**Heat capacity at 300 K, entropy at 298 K, maximum zone-centre phonon frequency without LO shift and elastic constant C13 calculated for crystals of space group P-4m2 that contain arsenic**

We calculated the heat capacity at 300 K, entropy at 298 K, maximum zone-centre phonon frequency without LO shift and elastic constant C13 of 8 crystals of space group P-4m2 that contain arsenic with PBEsol in VASP 6.6.1. The table gives the values.

```
crystal     isobaric heat capacity at 300 K (J/(K·mol of atoms))  entropy at 298 K (J/(K·mol of atoms))  max. phonon at Γ, no LO shift (cm⁻¹)  C13 (GPa)
GaIn3As4                                                   23.77                                   37.8                                   240         46
Ga2SbAs                                                    23.68                                   36.1                                   235         42
In4AsP3                                                    22.98                                   34.0                                   321         50
AlGa2InAs4                                                 23.20                                   33.3                                   365         49
InBAs2                                                     21.90                                   29.2                                   572         59
GaAl3As4                                                   22.43                                   29.0                                   385         53
Ga4AsP3                                                    22.28                                   27.9                                   372         58
Al4AsP3                                                    21.05                                   22.8                                   456         63
```

The maximum zone-centre phonon frequency without LO shift ranged from 235 cm⁻¹ for Ga2SbAs to 572 cm⁻¹ for InBAs2, so these two crystals had the lowest and the highest maximum zone-centre phonon frequency without LO shift in the set. On the whole, the elastic constant C13 was higher where the maximum zone-centre phonon frequency without LO shift was higher, although the tendency was not strict.

The tendency did not hold for AlGa2InAs4 and In4AsP3. Although the maximum zone-centre phonon frequency without LO shift of AlGa2InAs4 was higher (365 cm⁻¹, compared with 321 cm⁻¹), its elastic constant C13 came out lower (49 GPa, compared with 50 GPa). A mean maximum zone-centre phonon frequency without LO shift of 319 cm⁻¹ was found for the 5 crystals that contain gallium, and one of 450 cm⁻¹ for all others.